## Calculated degree of spin polarisation near the Fermi level, density of states near the Fermi level, net spin moment per atom and formation energy for crystals that contain manganese

Calculations with PBEsol in GPAW 26.7.0 gave degree of spin polarisation near the Fermi level, density of states near the Fermi level, net spin moment per atom and formation energy for 13 crystals that contain manganese, as tabulated below.

```
crystal     structure  degree of spin polarisation (%)  DOS within 0.2 eV of the Fermi level (states/eV per atom)  net moment per atom (μB)  formation energy (eV/atom)
Mn2FeCu4Pt       Pmm2                            25.24                                                        0.6                     1.277                        0.06
VMnBiAs          P3m1                             4.10                                                        0.6                     0.953                        0.03
VMnB2O6           R-3                           100.00                                                        0.4                     0.600                       −2.18
HfMn        CsCl type                            68.11                                                        1.2                     0.356                       −0.14
MnCo2          I4/mcm                             8.25                                                        1.1                     0.847                        0.30
RbMn2AsSe       I-4m2                            22.53                                                        0.6                     1.669                        0.01
ZrMnSi2        Pmn2_1                            48.16                                                        0.4                     0.246                       −0.64
MnFe2Ni3       P4/mmm                            23.58                                                        1.0                     1.290                       −0.02
MnCuTeSe          R3m                            40.71                                                        0.3                     1.004                       −0.09
ZrMnC           I-4m2                             9.12                                                        0.8                     0.637                       −0.10
MnFeCo2          C2/m                             0.01                                                        1.2                     2.003                        0.10
Mn2PI            P3m1                            38.69                                                        0.8                     1.905                        0.22
Mn5Co4Pd       P4/mmm                            64.21                                                        0.8                     2.078                        0.04
```

Formation energy and net spin moment per atom tend to rise together: where formation energy is higher, net spin moment per atom is usually larger. Compare MnCo2 and RbMn2AsSe: MnCo2 has the higher formation energy (0.30 eV/atom, 0.01 eV/atom), yet its net spin moment per atom of 0.847 μB is smaller than that of RbMn2AsSe, 1.669 μB. Whether each of these crystals can actually be made is not settled by calculations of this kind. Some of them exist only on paper.